18 films that contain nitrogen listed. Their band gap and ionisation energy were calculated with r2SCAN, run in the unnamed code.

| crystal | crystal structure | film | band gap (eV) | ionisation energy (eV) |
|---|---|---|---|---|
| ScInN2(110) | P4/mmm | 4.5 Å | 0.3 | 3.86 |
| AlGaAsN(11-20) | P3m1 | 10.6 Å | 0.6 | 4.65 |
| AlBPN(11-20) | P3m1 | 9.5 Å | 1.9 | 5.16 |
| CsCSN(100) | Pnma | 4.1 Å | 4.9 | 6.07 |
| Sr2NF(001) | Fd-3m | 13.2 Å | 1.2 | 2.53 |
| Y2ScGaN4(010) | Cm | 8.1 Å | 0.9 | 3.44 |
| Lu2YN3(010) | Immm | 4.8 Å | 0.9 | 2.95 |
| Hf2CN4(10-11) | P-3m1 | 5.7 Å | 3.2 | 5.81 |
| Mg2SbN3(100) | Cmc2_1 | 15.4 Å | 2.0 | 5.06 |
| InN(11-20) | wurtzite | 10.7 Å | 0.5 | 5.42 |
| YGaIn2N4(010) | Cm | 8.9 Å | 0.9 | 4.50 |
| ScAlN2(110) | P4/mmm | 15.0 Å | 1.5 | 3.75 |
| AlN(10-10) | wurtzite | 16.2 Å | 3.3 | 5.80 |
| Y3AlN4(11-20) | R-3m | 8.3 Å | 0.9 | 2.97 |
| LiSiNO(100) | Pca2_1 | 7.9 Å | 4.1 | 6.19 |
| AlGa3P2N2(010) | Cm | 3.5 Å | 2.8 | 6.00 |
| Ga2In2AsPN2(11-20) | – | 7 Å, P at the surface | 0.2 | 4.83 |
| Si2N2O(110) | Cmc2_1 | 4.7 Å | 4.0 | 6.99 |

Trend: higher ionisation energy, larger band gap. It holds for most rows, not all. Ga2In2AsPN2(11-20) and Sr2NF(001) go against this. Ionisation energy: 4.83 eV for Ga2In2AsPN2(11-20), 2.53 eV for Sr2NF(001). Band gap: 0.2 eV for Ga2In2AsPN2(11-20), 1.2 eV for Sr2NF(001). So Ga2In2AsPN2(11-20) has the higher ionisation energy but the smaller band gap. The ionisation energy of Si2N2O(110) is the highest here, 6.99 eV. That of Sr2NF(001) is the lowest, 2.53 eV.